### Calculated density of states near the Fermi level and Fermi velocity for crystals of space group P4/mmm

The workflow computed density of states near the Fermi level and Fermi velocity for 9 crystals of space group P4/mmm. It used LDA (VWN) as the method and FLEUR as the program. The results are collected in the following table. The crystal structures were relaxed beforehand with PBE. The column for mean atomic mass does not come from the calculations. It is derived from the formula of each crystal.

<table>
<tr><th>crystal</th><th>mean atomic mass (u)</th><th>DOS within 0.2 eV of the Fermi level (states/eV per atom)</th><th>mean Fermi velocity (×10⁵ m/s)</th></tr>
<tr><td>TiCrN2</td><td>32</td><td>0.491</td><td>4.208</td></tr>
<tr><td>TiAl</td><td>37</td><td>0.918</td><td>3.630</td></tr>
<tr><td>Al2Cu</td><td>39</td><td>0.308</td><td>10.625</td></tr>
<tr><td>ZrCrN2</td><td>43</td><td>0.387</td><td>5.344</td></tr>
<tr><td>AlNi2Si</td><td>43</td><td>0.273</td><td>7.833</td></tr>
<tr><td>HfCrN2</td><td>65</td><td>0.361</td><td>5.645</td></tr>
<tr><td>ZrHfB2</td><td>73</td><td>0.577</td><td>6.385</td></tr>
<tr><td>CuRu2</td><td>89</td><td>1.508</td><td>3.783</td></tr>
<tr><td>NiPt</td><td>127</td><td>1.661</td><td>3.031</td></tr>
</table>

The data show an inverse tendency. A higher density of states near the Fermi level generally comes with a lower Fermi velocity. Compare ZrHfB2 with ZrCrN2. The density of states near the Fermi level is 0.577 states/eV per atom for ZrHfB2 and 0.387 states/eV per atom for ZrCrN2, so it is higher for ZrHfB2. The Fermi velocity is 6.385 ×10⁵ m/s for ZrHfB2 and 5.344 ×10⁵ m/s for ZrCrN2, which is higher for ZrHfB2. For Al2Cu, the Fermi velocity is 10.625 ×10⁵ m/s. No other crystal in the table reaches this value. At the other end, NiPt has the lowest Fermi velocity, 3.031 ×10⁵ m/s. The series TiCrN2 4.208 ×10⁵ m/s, ZrCrN2 5.344 ×10⁵ m/s, HfCrN2 5.645 ×10⁵ m/s replaces one element by the next one down its group. Each step raises the Fermi velocity.